7 sheets that contain gallium. Columns: layer spacing, interlayer binding energy, mean nearest-neighbour distance and minimum direct gap. Values calculated with r2SCAN+D3(BJ), run in GPAW.

```
crystal	form	layer spacing (Å)	binding energy of the two layers (J/m²)	mean nearest-neighbour distance (Å)	minimum direct gap (eV)
GaS	turned 180°, S over a hollow	7.79	0.2512	2.336	2.75
GaSe	parallel, Se over Ga	8.04	0.2487	2.446	2.12
GaInSeS	parallel, Se over S	8.79	0.1581	2.491	1.85
GaInSe2	parallel, Se over Se	8.96	0.1601	2.553	1.74
GaInTeSe	turned 180°, Te over a hollow	8.45	0.2427	2.628	1.49
Ga2TeSe	turned 180°, Se over a hollow	8.25	0.2420	2.497	1.43
GaInTe2	turned 180°, Te over In	8.76	0.2360	2.677	1.35
```

In most rows a larger minimum direct gap goes with a smaller mean nearest-neighbour distance. Exception: GaInSe2 has the larger minimum direct gap (1.74 eV vs 1.43 eV for Ga2TeSe), but its mean nearest-neighbour distance is larger (2.553 Å vs 2.497 Å).